Table of transverse speed of sound, density and Poisson's ratio for crystals of two elements

The table below lists transverse speed of sound, density and Poisson's ratio for 21 crystals of two elements. These are calculated values, obtained with PBE using the unnamed code.

```
crystal,structure,transverse speed of sound (km/s),density (g/cm³),Poisson's ratio
TiO2,P3_221,2.6,2.200,0.41
ZrV2,cubic Laves,1.2,6.455,0.47
Zn3Mo,Cu3Au type,3.0,8.415,0.27
NbN,I4_1md,5.3,8.104,0.20
ZrTa2,Fmmm,1.8,12.773,0.37
YGa3,Cu3Au type,2.4,6.308,0.26
Fe4N,Pm-3m,2.6,7.258,0.37
CoSi2,fluorite,3.7,4.969,0.34
InSb,Cmcm,1.6,6.694,0.29
HfBe5,P6/mmm,4.5,6.090,0.14
Ge3P4,P6_3/m,2.3,3.352,0.34
Si2B13,R-3m,6.9,2.408,0.20
TaMo,Cmmm,2.4,13.610,0.34
BaSi2,P4_332,2.8,4.182,0.24
VN,WC type,6.4,6.271,0.19
Si5Sn,P3m1,3.9,3.151,0.23
HfO2,Pca2_1,3.2,10.213,0.27
CoAu,P4/mmm,1.9,14.556,0.35
PbF2,fluorite,1.7,7.537,0.35
SiGe,wurtzite,3.8,3.815,0.20
GeSe,rock salt,2.8,5.542,0.20
```

- On the whole, the Poisson's ratio goes down as the transverse speed of sound goes up: where the transverse speed of sound is higher, the Poisson's ratio is usually lower.
- The trend does not hold everywhere. TiO2 has a higher transverse speed of sound than InSb (2.6 km/s vs. 1.6 km/s), and still its Poisson's ratio (0.41) is higher than that of InSb (0.29).
- The mean transverse speed of sound is 4.8 km/s for the 3 crystals that contain nitrogen and 2.9 km/s for all the others.